For 10 crystals of three elements, densities of states near the Fermi level were computed with PBE, using FLEUR, and are collected below. The geometries used here come from an earlier relaxation with PBEsol. Unlike the other columns, the mean atomic mass was not obtained from the calculations. It follows from the formula.

| crystal | structure | mean atomic mass (u) | DOS within 0.2 eV of the Fermi level (states/eV per atom) |
|---|---|---|---|
| Ni3PtSi4 | R3 | 60 | 0.383 |
| Hg2SeS | R-3m | 128 | 0.476 |
| Pd4SiGe | C2/m | 88 | 0.478 |
| CoPdGe2 | P2_1 | 78 | 0.512 |
| Pd4GePb | P-6m2 | 118 | 0.514 |
| Ta3Al5W2 | P4/mmm | 105 | 0.566 |
| La3TlC | Pm-3m | 127 | 0.722 |
| TiAgRu2 | I-4m2 | 89 | 1.013 |
| TaNbRu6 | P4/mmm | 110 | 1.131 |
| Mn2Fe5Pt | Amm2 | 73 | 1.211 |

Plotted against each other, mean atomic mass and density of states near the Fermi level scatter without a clear trend in this set. Looking down the density of states near the Fermi level column, the values run from 0.383 states/eV per atom for Ni3PtSi4 to 1.211 states/eV per atom for Mn2Fe5Pt. Those that contain germanium, 3 in number, average a density of states near the Fermi level of 0.501 states/eV per atom. For the other crystals the mean is 0.786 states/eV per atom. With almost equal mean atomic mass, 88 u for Pd4SiGe and 89 u for TiAgRu2, the two still end up far apart in density of states near the Fermi level, at 0.478 states/eV per atom and 1.013 states/eV per atom.